The following table gathers 12 crystals of space group P3m1 that contain phosphorus. For each of them, the lattice parameter a, density and formation energy were obtained by calculation with PBE in Quantum ESPRESSO 7.5.

| crystal | a (Å) | density (g/cm³) | formation energy (eV/atom) |
|---|---|---|---|
| GaSb2AsP2 | 3.86 | 4.1 | 0.085 |
| B3SbP2 | 3.39 | 4.3 | -0.009 |
| AlSbAsP | 3.91 | 3.7 | -0.115 |
| In6SbAs2P3 | 4.33 | 5.0 | -0.184 |
| In6SbAs4P | 4.40 | 5.2 | -0.203 |
| AlGa5Sb3P3 | 4.13 | 4.6 | -0.229 |
| In4As3P | 4.32 | 5.2 | -0.229 |
| Ga2AsP | 3.96 | 4.6 | -0.368 |
| AlGa2P2N | 3.64 | 3.9 | -0.388 |
| Al2Ga2PN3 | 3.32 | 4.2 | -0.635 |
| CaMn2AsP | 4.08 | 4.3 | -0.688 |
| Mg2PCl | 3.95 | 2.2 | -1.086 |

As a broad tendency, the crystals with the higher density are also those with the larger lattice parameter a, but the tendency admits exceptions. Compare B3SbP2 with Mg2PCl. The density is 4.3 g/cm³ for B3SbP2 and 2.2 g/cm³ for Mg2PCl, so that of B3SbP2 is higher. Even so, the lattice parameter a of B3SbP2, 3.39 Å, is smaller than that of Mg2PCl, 3.95 Å.

It is useful to split the table. The 3 crystals that contain indium average 4.35 Å in lattice parameter a, while the others average 3.80 Å. The lattice parameter a spans a range from 3.32 Å for Al2Ga2PN3 up to 4.40 Å for In6SbAs4P.